### Crystals of four elements: calculated maximum zone-centre phonon frequency without LO shift, density, density of states near the Fermi level and minimum optical phonon frequency

The maximum zone-centre phonon frequency without LO shift, density, density of states near the Fermi level and minimum optical phonon frequency shown below for 6 crystals of four elements were calculated with r2SCAN, with every run done in the unnamed code.

```
crystal,structure,"max. phonon at Γ, no LO shift (cm⁻¹)",density (g/cm³),DOS within 0.2 eV of the Fermi level (states/eV per atom),min. optical phonon at Γ (cm⁻¹)
Ti2NbC2N,I4mm,655.9,6.06,0.341,209
Nb4Ru2CN,P-3m1,628.6,9.06,0.663,43
HfTi2MoN4,I-4m2,584.5,8.67,0.566,-115
ZnCu2PbS4,I-42m,315.4,5.31,0.264,70
CaCuGeSe3,P-6,269.6,4.87,0.298,-117
GaAuTeSe,P4/mmm,183.3,8.75,0.357,-75
```

Sorting the table by density shows the density of states near the Fermi level mostly increasing along with it. ZnCu2PbS4 goes against the trend when set beside CaCuGeSe3. Its density is higher, 5.31 g/cm³ against 4.87 g/cm³, while its density of states near the Fermi level is lower, 0.264 states/eV per atom against 0.298 states/eV per atom. Mean density: 7.93 g/cm³ for the 3 crystals that contain nitrogen, 6.31 g/cm³ for all others. Of all the crystals in the table, Nb4Ru2CN has the highest density (9.06 g/cm³) and CaCuGeSe3 has the lowest density (4.87 g/cm³). A negative value in this table stands for an imaginary phonon frequency. An imaginary frequency means that the structure is not stable in this form.